Mean nearest-neighbour distance and density across crystals of space group Pnma

For 15 crystals of space group Pnma the mean nearest-neighbour distance and density were computed with PET-OMat-S, using UPET 0.3.1, and the results are listed below. Keep in mind that the average atomic mass is simply worked out from the formula and involves no calculation of the crystal.

```
crystal	mean nearest-neighbour distance (Å)	density (g/cm³)	mean atomic mass (u)
LiNiPO4	1.71	3.8	22.94
YAlO3	1.99	5.2	32.78
CoB	1.96	7.5	34.87
MnP	2.27	5.9	42.96
ScNiSi	2.48	4.9	43.91
ZnSnO3	2.04	6.7	46.42
Co2NiB	2.03	8.3	46.84
LaTiO3	2.12	6.2	46.95
FeCoP	2.19	7.4	48.58
LaGaO3	2.09	6.9	51.33
Ni2Ge	2.39	8.8	63.34
RhSi	2.42	7.8	65.50
NiGe	2.36	8.0	65.66
YNi	2.69	6.1	73.80
CoWP	2.25	12.4	91.25
```

On the whole, the mean atomic mass rises along with the mean nearest-neighbour distance: where the mean nearest-neighbour distance is larger, the mean atomic mass is usually higher too. ScNiSi and LaGaO3 are a case where the trend breaks. Although ScNiSi has the larger mean nearest-neighbour distance, at 2.48 Å versus 2.09 Å, its mean atomic mass is lower, at 43.91 u versus 51.33 u. YNi has the largest mean nearest-neighbour distance, at 2.69 Å, while LiNiPO4 has the smallest, at 1.71 Å.